Listed below are 8 crystals that contain tungsten with their density, minimum optical phonon frequency and elastic constant C33, as obtained from PET-OMAD-S calculations in UPET 0.3.1.

```
crystal    structure  density (g/cm³)  min. optical phonon at Γ (cm⁻¹)  C33 (GPa)
SrWS4         I4_1/a             4.41                            39.86         47
TaNb2WGe4        R3m            10.07                            64.86        158
ZrCu2WO6         R-3             7.45                            76.26        236
HfW2Mo3N6      P-3m1            12.54                            77.31        670
Nb2W3         I4/mmm            14.96                            96.91        340
ZrTaWC3         P3m1            12.17                            99.57        451
WMoB4           R-3m             9.89                           103.28        630
ZrVWC3          P3m1             9.58                           119.30        458
```

For most crystals in the table, a higher elastic constant C33 is accompanied by a higher minimum optical phonon frequency. One deviation is found for HfW2Mo3N6 and ZrTaWC3. The elastic constant C33 is 670 GPa for HfW2Mo3N6 and 451 GPa for ZrTaWC3, while the minimum optical phonon frequency is 77.31 cm⁻¹ and 99.57 cm⁻¹, so the minimum optical phonon frequency of HfW2Mo3N6 is lower despite its higher elastic constant C33. At the upper end of the range of elastic constant C33 lies HfW2Mo3N6 with 670 GPa. At the lower end lies SrWS4 with 47 GPa.